Calculation of maximum shift of a host atom and density of states near the Fermi level for point defects in crystals that contain selenium

This table contains 7 point defects in crystals that contain selenium. Their maximum shift of a host atom and density of states near the Fermi level were computed in Quantum ESPRESSO with PBE.

<table>
<tr><th>crystal</th><th>crystal structure</th><th>defect</th><th>max. shift of a host atom (Å)</th><th>DOS within 0.4 eV of the Fermi level (states/eV per atom)</th></tr>
<tr><td>PdSe2</td><td>Pa-3</td><td>Pd vacancy, cell of 23 atoms</td><td>0.07</td><td>0.57</td></tr>
<tr><td>Cr2TeSe</td><td>P-3m1</td><td>Se-on-Te antisite, cell of 32 atoms</td><td>0.12</td><td>0.54</td></tr>
<tr><td>LaSe</td><td>rock salt</td><td>La interstitial, cell of 33 atoms</td><td>0.38</td><td>0.62</td></tr>
<tr><td>PtTeSe</td><td>P3m1</td><td>Pt-on-Te antisite, cell of 27 atoms</td><td>0.43</td><td>0.33</td></tr>
<tr><td>Cd2SeS</td><td>R-3m</td><td>Cd interstitial, cell of 29 atoms</td><td>0.50</td><td>0.11</td></tr>
<tr><td>TiSnSeS3</td><td>Ima2</td><td>Sn vacancy, cell of 23 atoms</td><td>2.14</td><td>0.24</td></tr>
<tr><td>Ba2CuSeO2</td><td>P4/mmm</td><td>Ba interstitial, cell of 25 atoms</td><td>2.79</td><td>0.09</td></tr>
</table>

A tendency is seen for the maximum shift of a host atom to fall as the density of states near the Fermi level rises: a higher density of states near the Fermi level mostly goes with a smaller maximum shift of a host atom. An exception is found in the La interstitial in LaSe and the Pd vacancy in PdSe2: the density of states near the Fermi level of the La interstitial in LaSe is higher (0.62 states/eV per atom against 0.57 states/eV per atom), yet its maximum shift of a host atom is larger (0.38 Å against 0.07 Å). The highest density of states near the Fermi level in the table is found for the La interstitial in LaSe (0.62 states/eV per atom), the lowest for the Ba interstitial in Ba2CuSeO2 (0.09 states/eV per atom).